### Calculated elastic constant C12 and longitudinal speed of sound for crystals that contain calcium

The table lists elastic constant C12 and longitudinal speed of sound for 10 crystals that contain calcium, calculated with PBE in the unnamed plane-wave code.

```
crystal,structure,C12 (GPa),longitudinal speed of sound (km/s)
Ca3Mg2,P4/mbm,16,4.6
BaCa4Si3,P4/mmm,23,5.1
BaSrCa2N2Cl2,R3m,33,4.8
CaLa2CdAg4,P4/mmm,38,3.1
CaNi5,P6/mmm,79,5.7
CaPd5,P6/mmm,80,4.6
CaRuO3,cubic perovskite,94,7.0
CaTiO3,cubic perovskite,98,9.0
CaNi3C,Pm-3m,105,5.4
CaLaFe2O6,Fm-3m,112,7.0
```

Where the elastic constant C12 is higher, the longitudinal speed of sound is mostly higher as well. The trend does not hold for CaPd5 and BaCa4Si3. CaPd5 has the higher elastic constant C12, 80 GPa against 23 GPa, but its longitudinal speed of sound is lower, 4.6 km/s against 5.1 km/s. The highest longitudinal speed of sound belongs to CaTiO3, at 9.0 km/s. The lowest longitudinal speed of sound belongs to CaLa2CdAg4, at 3.1 km/s. The mean longitudinal speed of sound is 7.7 km/s among the 3 crystals that contain oxygen and 4.8 km/s among the others.